Mean nearest-neighbour distance and work function of films with (10-10) faces: calculated values

Below are the mean nearest-neighbour distance and work function of 7 films with (10-10) faces, all calculated with RPBE using SIESTA.

```
crystal,crystal structure,film,mean nearest-neighbour distance (Å),work function (eV)
VN(10-10),NiAs type,9.5 Å,2.035,3.868
ZnRh2Bi(10-10),–,"7 Å, Zn at the surface",2.630,4.182
MgRh2Bi(10-10),–,"7 Å, Mg at the surface",2.699,3.325
Rh2SnBi(10-10),–,"7 Å, Sn at the surface",2.727,3.885
Ti3Ta(10-10),–,"10 Å, Ta at the surface",2.782,3.650
Ti(10-10),–,"10 Å, Ti at the surface",2.810,2.932
Li7La3Cu2Bi6(10-10),–,"12 Å, Cu at the surface",2.830,3.959
```

The work function is largest for ZnRh2Bi(10-10) (4.182 eV) and smallest for Ti(10-10) (2.932 eV). In this table, the mean nearest-neighbour distance and the work function show no clear relation. Although Ti(10-10) and Li7La3Cu2Bi6(10-10) match closely in mean nearest-neighbour distance (2.810 Å against 2.830 Å), their work function is clearly different (2.932 eV against 3.959 eV).